# Results for point defects in crystals that contain aluminium: outward shift of the neighbours and density of states near the Fermi level

The following table gives the outward shift of the neighbours and density of states near the Fermi level of 16 point defects in crystals that contain aluminium, as calculated in VASP with r2SCAN.

\begin{tabular}{lrrrr}
\hline
crystal & crystal structure & defect & mean outward shift of neighbours (Å) & DOS within 0.4 eV of the Fermi level (states/eV per atom) \\
\hline
Al3Ga3PN5 & P3m1 & P-on-N antisite (site 1 of 5), cell of 36 atoms & 0.317 & 0.04 \\
NaAlSi & P4/nmm & Na vacancy, cell of 23 atoms & -0.051 & 0.18 \\
TaAl10W & P312 & Ta-on-Al antisite (site 2 of 5), cell of 36 atoms & 0.025 & 0.23 \\
Al3CuAg & P3m1 & Al vacancy (12-fold site), cell of 29 atoms & -0.042 & 0.26 \\
HfAl3 & I4/mmm & Al-on-Hf antisite, cell of 32 atoms & -0.024 & 0.29 \\
Al3Cu3Ir2 & P3m1 & Ir vacancy (next to 6 Al and 5 Cu), cell of 31 atoms & 0.041 & 0.35 \\
TiTa2NbAl12 & Pmmm & Al vacancy (site 5 of 6), cell of 31 atoms & -0.029 & 0.35 \\
TiTaAl4 & Amm2 & Ta vacancy, cell of 35 atoms & -0.032 & 0.39 \\
Zr2AlC & P6\_3/mmc & Al vacancy, cell of 31 atoms & -0.003 & 0.40 \\
NbAlWC & P6\_3mc & Al-on-W antisite, cell of 32 atoms & -0.017 & 0.40 \\
HfNbAlC & P-3m1 & Al vacancy, cell of 31 atoms & -0.009 & 0.41 \\
Hf3Al2WC2 & P3m1 & Hf vacancy (site 2 of 3), cell of 31 atoms & 0.094 & 0.43 \\
CaAl2 & cubic Laves & Al-on-Ca antisite, cell of 24 atoms & -0.025 & 0.47 \\
AlRu & CsCl type & Al-on-Ru antisite, cell of 32 atoms & 0.109 & 0.59 \\
Ti4Nb3Al9 & P4/mmm & Nb vacancy (site 2 of 2), cell of 31 atoms & -0.035 & 0.61 \\
TiAl & WC type & Al vacancy, cell of 35 atoms & 0.023 & 1.03 \\
\hline
\end{tabular}

The highest density of states near the Fermi level in the table belongs to the Al vacancy in TiAl (1.03 states/eV per atom), and the lowest belongs to the P-on-N antisite in Al3Ga3PN5 (0.04 states/eV per atom). No consistent pattern links the density of states near the Fermi level to the outward shift of the neighbours here. Averaged over the 4 crystals that contain titanium, the density of states near the Fermi level is 0.59 states/eV per atom, compared with 0.34 states/eV per atom for the rest.